### Change in volume per atom, maximum gap near the Fermi level and distance to the site's neighbours in a set of point defects in crystals that contain oxygen

Below are 12 point defects in crystals that contain oxygen. Their change in volume per atom, maximum gap near the Fermi level and distance to the site's neighbours come from PBE calculations carried out in SIESTA.

| crystal | crystal structure | defect | change in volume (%) | max. gap near the Fermi level (eV) | mean distance to neighbours (Å) |
|---|---|---|---|---|---|
| SiO2 | P1 | 6.25% N | −1.8 | 4.11 | 1.709 |
| HfO2 | P4_2/nmc | 25% Si, +3% biaxial strain in the (001) plane | −2.3 | 3.93 | 1.711 |
| RbLuO2 | R-3m | 14.3% Hf | −0.9 | 3.51 | 2.162 |
| ZrO2 | P2_1/c | S-doped, cell of 24 atoms | 4.1 | 3.14 | 2.581 |
| Ta2O5 | Cmmm | 10% F | 1.5 | 2.00 | 2.249 |
| Na3ClO | Pm-3m | 12.5% P | 7.8 | 1.58 | 2.545 |
| NbAlPb2O6 | P4/mmm | 8.33% F | 0.7 | 1.46 | 2.144 |
| Zn2Sn3O8 | P6_3mc | Bi-doped, cell of 26 atoms | 12.0 | 1.40 | 2.445 |
| TaNbO5 | Pm | W-doped, cell of 28 atoms | −0.5 | 1.38 | 1.960 |
| ZnIn2O4 | spinel | 12.5% Ge | −1.1 | 0.90 | 2.026 |
| AuBiO3 | Ama2 | 8.33% N | −0.1 | 0.64 | 2.006 |
| Li2NbBiO6 | R-3 | 8.33% P | 17.3 | 0.31 | 2.012 |

Of all entries, Li2NbBiO6 with 8.33% P has the largest change in volume per atom (17.3 %) and HfO2 with 25% Si has the smallest (−2.3 %). A larger distance to the site's neighbours tends to go with a larger change in volume per atom in this table.

The tendency does not hold for Ta2O5 with 10% F and Li2NbBiO6 with 8.33% P. Although Ta2O5 with 10% F has the larger distance to the site's neighbours, 2.249 Å compared with 2.012 Å, its change in volume per atom of 1.5 % is smaller than the 17.3 % of Li2NbBiO6 with 8.33% P. AuBiO3 with 8.33% N and Li2NbBiO6 with 8.33% P have nearly the same distance to the site's neighbours, 2.006 Å and 2.012 Å, but clearly different changes in volume per atom, −0.1 % and 17.3 %.